### Table of maximum atomic spin moments, crystals of four elements

This table covers 12 crystals of four elements. The columns give maximum atomic spin moments, calculated with r2SCAN in VASP. These calculations start from structures relaxed with another method, PBE. The column for mean atomic mass is not a result of the calculations. It is taken from the formula.

```
crystal	structure	max. spin moment of an atom (μB)	mean atomic mass (u)
NaCrTeS4	P2/m	2.96	47.26
CrFeBSb	Pmn2_1	2.62	60.10
VMnAlC	P-6m2	2.56	36.22
InCoAu2Bi	P3m1	2.09	155.33
Sr2RuBiO6	P4/mmm	2.04	58.13
TaNbV2O8	Pm	1.85	41.98
Cd2Co3Ni3C2	P4mm	1.54	60.17
TiRu2GeO8	Immm	1.46	37.55
HfTi2VO8	Pmmm	1.02	37.76
Ce2LuYO6	Pm	0.96	64.01
NbRuPb2O6	P4/mbm	0.85	70.44
Sc2TiBiO6	R3	0.48	44.28
```

Here the mean atomic mass says little about the maximum atomic spin moment. No clear trend is seen. Of the crystals in the table, 7 contain oxygen. Mean maximum atomic spin moment of this group: 1.24 μB. Mean maximum atomic spin moment of the others: 2.35 μB.

These calculations do not show whether all of these crystals can be made. Some exist only on paper.